**Table of density of states near the Fermi level, work function and mean nearest-neighbour distance: films with (11-20) faces**

We calculated the density of states near the Fermi level, work function and mean nearest-neighbour distance of 8 films with (11-20) faces with r2SCAN, using VASP. The results are collected in the table.

| crystal | crystal structure | film | DOS within 0.2 eV of the Fermi level (states/eV per atom) | work function (eV) | mean nearest-neighbour distance (Å) |
|---|---|---|---|---|---|
| LaHg2(11-20) | P6/mmm | 5.0 Å | 1.25 | 3.65 | 3.1631 |
| NbS(11-20) | WC type | 4.9 Å | 0.18 | 3.93 | 2.4954 |
| NbN(11-20) | WC type | 5.9 Å | 0.61 | 4.08 | 2.1149 |
| TaAlSiC(11-20) | R3m | 9.1 Å | 0.31 | 4.10 | 2.1538 |
| Ag2F(11-20) | CdI2 type | 7.4 Å | 0.14 | 4.23 | 2.4277 |
| AgRu(11-20) | R-3m | 6.8 Å | 1.10 | 4.39 | 2.5926 |
| WMoN2(11-20) | P-6m2 | 7.1 Å | 0.53 | 4.50 | 2.1119 |
| CoPtO2(11-20) | R-3m | 4.2 Å | 0.52 | 4.80 | 1.8827 |

On the whole, a larger work function goes together with a smaller mean nearest-neighbour distance in this table. Compare AgRu(11-20) with NbN(11-20). The work function of AgRu(11-20) is larger (4.39 eV against 4.08 eV), while its mean nearest-neighbour distance is larger (2.5926 Å against 2.1149 Å), contrary to the tendency.